Calculated values of electron affinity, ionisation energy and minimum direct gap for films that contain gallium

We calculated the electron affinity, ionisation energy and minimum direct gap of 6 films that contain gallium with vdW-DF-cx in VASP. The table reports the results. The structures used here come from an earlier relaxation with PBE.

<table>
<tr><th>crystal</th><th>crystal structure</th><th>film</th><th>electron affinity (eV)</th><th>ionisation energy (eV)</th><th>minimum direct gap (eV)</th></tr>
<tr><td>CsGaS2(001)</td><td>C2/c</td><td>5.5 Å</td><td>2.38</td><td>5.01</td><td>2.65</td></tr>
<tr><td>AlGa2Sb2As(11-20)</td><td>P3m1</td><td>8.6 Å</td><td>4.06</td><td>4.87</td><td>0.84</td></tr>
<tr><td>AlGaTlP3(010)</td><td>Imm2</td><td>8.0 Å</td><td>4.17</td><td>5.26</td><td>1.09</td></tr>
<tr><td>AlGa2As3(010)</td><td>Imm2</td><td>18.3 Å</td><td>4.25</td><td>5.16</td><td>0.97</td></tr>
<tr><td>BaGaCuP2(100)</td><td>I-4m2</td><td>7.9 Å</td><td>3.51</td><td>3.76</td><td>0.25</td></tr>
<tr><td>GaN(110)</td><td>zinc blende</td><td>6.4 Å</td><td>4.41</td><td>5.89</td><td>1.67</td></tr>
</table>

On the whole, the crystals with the larger minimum direct gap are also those with the higher ionisation energy. The tendency does not hold for CsGaS2(001) and AlGaTlP3(010). Although the minimum direct gap is larger for CsGaS2(001), at 2.65 eV compared with 1.09 eV, its ionisation energy of 5.01 eV is lower than the 5.26 eV of AlGaTlP3(010). Among these crystals, CsGaS2(001) reaches the largest minimum direct gap. The crystal with the smallest minimum direct gap is BaGaCuP2(100).